For 10 crystals of space group Cmmm, the table gives the mean nearest-neighbour distance and shear modulus calculated with MACE-MPA-0 in MACE 0.3.16.

```json
[
  {"crystal": "TiNb", "mean nearest-neighbour distance (Å)": 2.832, "shear modulus (GPa)": 14.93},
  {"crystal": "Bi2O5", "mean nearest-neighbour distance (Å)": 2.145, "shear modulus (GPa)": 20.38},
  {"crystal": "CrW2O9", "mean nearest-neighbour distance (Å)": 1.882, "shear modulus (GPa)": 68.95},
  {"crystal": "Zr2Sn3O10", "mean nearest-neighbour distance (Å)": 2.102, "shear modulus (GPa)": 84.28},
  {"crystal": "Ge2Sn3O10", "mean nearest-neighbour distance (Å)": 1.961, "shear modulus (GPa)": 98.49},
  {"crystal": "V4CN3", "mean nearest-neighbour distance (Å)": 2.022, "shear modulus (GPa)": 103.12},
  {"crystal": "FeCo5Pt6", "mean nearest-neighbour distance (Å)": 2.667, "shear modulus (GPa)": 106.53},
  {"crystal": "TiGeO4", "mean nearest-neighbour distance (Å)": 1.931, "shear modulus (GPa)": 111.40},
  {"crystal": "Co2NiPt", "mean nearest-neighbour distance (Å)": 2.569, "shear modulus (GPa)": 115.43},
  {"crystal": "TaW7", "mean nearest-neighbour distance (Å)": 2.747, "shear modulus (GPa)": 136.52}
]
```

With 2.832 Å, TiNb has the largest mean nearest-neighbour distance listed, while CrW2O9 has the smallest at 1.882 Å. In these data, shear modulus and mean nearest-neighbour distance do not appear to be related in any clear way.